Calculations with LDA in VASP gave density of states near the Fermi level, formation energy and mean nearest-neighbour distance for 8 crystals that contain hafnium. The table collects the results. These results say nothing about whether each crystal can be synthesized. Some of the crystals exist only on paper.

```
crystal     structure  DOS within 0.2 eV of the Fermi level (states/eV per atom)  formation energy (eV/atom)  mean nearest-neighbour distance (Å)
ZrHfCN            R3m                                                      0.236                      −1.640                               2.2686
HfTeS            P3m1                                                      0.262                      −1.250                               2.6195
HfTiGe2          Amm2                                                      0.434                      −0.548                               2.6142
ZrHfN2          P-6m2                                                      0.252                      −2.161                               2.2432
HfNbPb2O6      P4/mmm                                                      0.353                      −2.617                               2.1784
Hf2Al3Ir         R-3m                                                      0.621                      −0.714                               2.6970
Hf2NbCr2N5        R3m                                                      0.469                      −1.396                               2.1149
ZrHf2Ti2N5        R3m                                                      0.337                      −2.164                               2.1707
```

The table shows a tendency. As the formation energy grows, the mean nearest-neighbour distance mostly grows as well. One exception is Hf2NbCr2N5. Its formation energy of −1.396 eV/atom exceeds the −2.161 eV/atom of ZrHfN2. Its mean nearest-neighbour distance, 2.1149 Å, is nevertheless smaller than the 2.2432 Å of ZrHfN2. The mean nearest-neighbour distance is largest for Hf2Al3Ir (2.6970 Å). It is smallest for Hf2NbCr2N5 (2.1149 Å).